Below are electronic permittivity and band gap of 9 crystals of space group Immm. All values were calculated with PBE in VASP.

| crystal | electronic relative permittivity | band gap (eV) |
|---|---|---|
| Mg2ZnS3 | 6.625 | 1.40 |
| Hf2TiO6 | 6.801 | 1.64 |
| Li2PdS2 | 7.575 | 0.59 |
| HfTi3O8 | 6.996 | 1.96 |
| Rb2PtS2 | 5.291 | 1.17 |
| Hf3TiO8 | 5.362 | 2.51 |
| Na3BrCl2 | 2.603 | 4.43 |
| CaMg3F8 | 2.015 | 6.62 |
| Mg2ZnO3 | 3.812 | 2.67 |

A smaller band gap is mostly found in crystals whose electronic permittivity is higher. Compare HfTi3O8 and Rb2PtS2: the electronic permittivity is higher for HfTi3O8 (6.996, against 5.291), but the band gap is larger (1.96 eV, against 1.17 eV). The 3 crystals that contain sulfur have a mean electronic permittivity of 6.497, the others one of 4.598. Li2PdS2 has the highest electronic permittivity in the table, 7.575, and CaMg3F8 the lowest, 2.015.